Using VASP with PBE+D3(BJ), we computed the formation energy, maximum zone-centre phonon frequency without LO shift, shear modulus and mean nearest-neighbour distance of 18 crystals of three elements, and the table reports the results.

| crystal | formation energy (eV/atom) | max. phonon at Γ, no LO shift (cm⁻¹) | shear modulus (GPa) | mean nearest-neighbour distance (Å) |
|---|---|---|---|---|
| AlHO2 (Pmmn) | -2.3189 | 3752.35 | 51.9 | 1.43 |
| CaMg2Cl6 (C2/m) | -2.1585 | 345.68 | 11.6 | 2.52 |
| CaCdCl4 (C2/m) | -1.8482 | 254.31 | 9.9 | 2.68 |
| Hf3SeS5 (R3) | -1.6362 | 323.90 | 28.0 | 2.55 |
| HfTiS4 (P-3m1) | -1.5287 | 358.47 | 31.8 | 2.48 |
| CaCdI4 (C2/m) | -1.3939 | 200.73 | 8.0 | 3.04 |
| MgZnBr4 (C2/m) | -1.3700 | 281.12 | 11.2 | 2.64 |
| CdSnO2 (I4mm) | -1.2137 | 501.53 | 17.8 | 2.18 |
| ScAgI4 (P2/m) | -1.1612 | 231.24 | 7.9 | 2.90 |
| TiTaSe4 (P-6m2) | -0.8950 | 312.54 | 34.0 | 2.58 |
| W2SeS3 (P3m1) | -0.8420 | 430.34 | 48.7 | 2.43 |
| W2TeS3 (Pmc2_1) | -0.7026 | 411.67 | 45.0 | 2.46 |
| Sn3Se4S2 (R3) | -0.4150 | 294.57 | 20.6 | 2.65 |
| Zn2BrN (P3m1) | -0.2198 | 585.49 | 16.3 | 2.09 |
| Sb4Te3Se3 (Pmn2_1) | -0.1648 | 196.96 | 11.7 | 2.79 |
| Sb2Te2Se (R3m) | -0.1638 | 178.55 | 26.4 | 2.95 |
| ReTeS (P6_3mc) | -0.0966 | 378.64 | 34.0 | 2.50 |
| ReTeS (P-6m2) | -0.0594 | 367.46 | 22.8 | 2.55 |

The highest maximum zone-centre phonon frequency without LO shift in the table belongs to AlHO2 (3752.35 cm⁻¹), and the lowest to Sb2Te2Se (178.55 cm⁻¹). In general, the mean nearest-neighbour distance is smaller where the maximum zone-centre phonon frequency without LO shift is higher, with some exceptions. An example that departs from the trend is ReTeS (P-6m2). Its maximum zone-centre phonon frequency without LO shift of 367.46 cm⁻¹ lies above the 345.68 cm⁻¹ of CaMg2Cl6, yet its mean nearest-neighbour distance is larger: 2.55 Å against 2.52 Å.